For 11 crystals of space group P3m1, the table gives the band gaps as calculated with LDA in PySCF 2.15.1. Relaxation of the crystal structures had been done with r2SCAN+D3(BJ) before the present calculations. The mean atomic mass requires no calculation of the crystal. It follows from the formula alone. These calculations leave open whether all the crystals can be made, and a number of them exist only on paper.

```
crystal     band gap (eV)  mean atomic mass (u)
ScInS3               1.42                 51.19
GeSeS                0.00                 61.22
ZrSeS                0.52                 67.42
TaW2MoS8             0.00                 75.09
TaMoSeS3             0.00                 75.34
Ta3MoSeS7            0.00                 78.52
W3MoSeS7             0.73                 79.24
ScInSe3              0.98                 79.34
W2Sn2Te3S5           0.00                 95.68
W2TeSeS2             0.55                106.40
ScInTe3              0.28                108.52
```

No tendency connects the mean atomic mass with the band gap among these crystals. For ScInS3 1.42 eV, ScInSe3 0.98 eV, ScInTe3 0.28 eV, the band gap decreases each time the changing element is replaced by the one below it in the group. A mean band gap of 0.89 eV is found for the 3 crystals that contain indium, compared with 0.23 eV for the rest.